Lattice parameter a and lattice parameter b of crystals of space group P2/m

The lattice parameter a and lattice parameter b of 8 crystals of space group P2/m were calculated with PBE+D3(BJ), using GPAW 26.7.0, and are given in the table. The mean atomic mass column comes from the formula, not from the calculations. These calculations do not show whether all of these crystals can be made. Some exist only on paper.

| crystal | mean atomic mass (u) | a (Å) | b (Å) |
|---|---|---|---|
| Bi4TeSe2S3 | 121.8 | 7.0828 | 4.1159 |
| ZrHfTe2Se2 | 113.8 | 6.3969 | 3.7590 |
| TaAlTe4 | 119.7 | 6.3570 | 3.6998 |
| NbAlTe4 | 105.0 | 6.2926 | 3.6756 |
| VAlTe4 | 98.1 | 6.1148 | 3.6492 |
| Ga4Se3S3 | 61.2 | 6.2843 | 3.6198 |
| ZrPtS4 | 69.1 | 5.6081 | 3.6091 |
| TiPtSe2S2 | 77.5 | 5.6532 | 3.5459 |

A larger lattice parameter a generally goes with a larger lattice parameter b here, though not in every case. Compare Ga4Se3S3 and VAlTe4. Ga4Se3S3 has a larger lattice parameter a (6.2843 Å vs 6.1148 Å), but its lattice parameter b is smaller: 3.6198 Å vs 3.6492 Å.